## Computed mean nearest-neighbour distance and lattice parameter b for crystals of space group Immm that contain molybdenum

The table below lists the mean nearest-neighbour distance and lattice parameter b of 6 crystals of space group Immm that contain molybdenum, all calculated with r2SCAN in GPAW.

```json
[
  {"crystal": "AlMo3", "mean nearest-neighbour distance (Å)": 2.66, "b (Å)": 4.411},
  {"crystal": "NbMo3SiC3", "mean nearest-neighbour distance (Å)": 2.20, "b (Å)": 4.628},
  {"crystal": "Ag2Mo", "mean nearest-neighbour distance (Å)": 2.68, "b (Å)": 4.352},
  {"crystal": "W2Mo", "mean nearest-neighbour distance (Å)": 2.64, "b (Å)": 4.613},
  {"crystal": "Fe2MoB4", "mean nearest-neighbour distance (Å)": 1.96, "b (Å)": 3.045},
  {"crystal": "Pt2Mo", "mean nearest-neighbour distance (Å)": 2.73, "b (Å)": 3.961}
]
```

The lattice parameter b is largest for NbMo3SiC3, at 4.628 Å, and smallest for Fe2MoB4, at 3.045 Å. No consistent pattern links the lattice parameter b to the mean nearest-neighbour distance among the crystals listed.